For 10 crystals of space group P4/mmm, the minimum direct gap and mean nearest-neighbour distance were calculated with r2SCAN using the unnamed code, and the results are collected below. The mean atomic mass needs no calculation, since the formula alone fixes it.

```
crystal      minimum direct gap (eV)  mean nearest-neighbour distance (Å)  mean atomic mass (u)
SrCdO2                         0.910                                2.457                 58.01
Zr3SiO8                        1.252                                2.141                 35.81
NaCa2Ta3O10                    3.066                                2.057                 50.37
Ti2SiPbO6                      2.027                                2.091                 42.70
CaHfAl2O6                      3.382                                1.962                 36.85
MgZn3O4                        3.314                                2.119                 35.56
Ce3ZrO8                        2.224                                2.304                 53.30
Mg4SiGe                        0.426                                2.749                 32.99
Sr2HfPbO6                      1.730                                2.240                 65.69
Sc2InN3                        0.757                                2.249                 41.13
```

- Looking at the mean nearest-neighbour distance, CaHfAl2O6 is at the low end of the table with 1.962 Å and Mg4SiGe at the high end with 2.749 Å.
- In general, where the mean nearest-neighbour distance is larger, the minimum direct gap is smaller, with some exceptions.
- It does not hold for Ce3ZrO8 and Zr3SiO8. Here the crystal with the larger mean nearest-neighbour distance, Ce3ZrO8 (2.304 Å against 2.141 Å), is also the one whose minimum direct gap is larger (2.224 eV against 1.252 eV).
- Take Ti2SiPbO6 and MgZn3O4: their mean nearest-neighbour distance hardly differs (2.091 Å versus 2.119 Å), yet their minimum direct gap is 2.027 eV and 3.314 eV.

Calculations of this type leave open whether every one of these crystals can be made, and some have only ever existed on paper.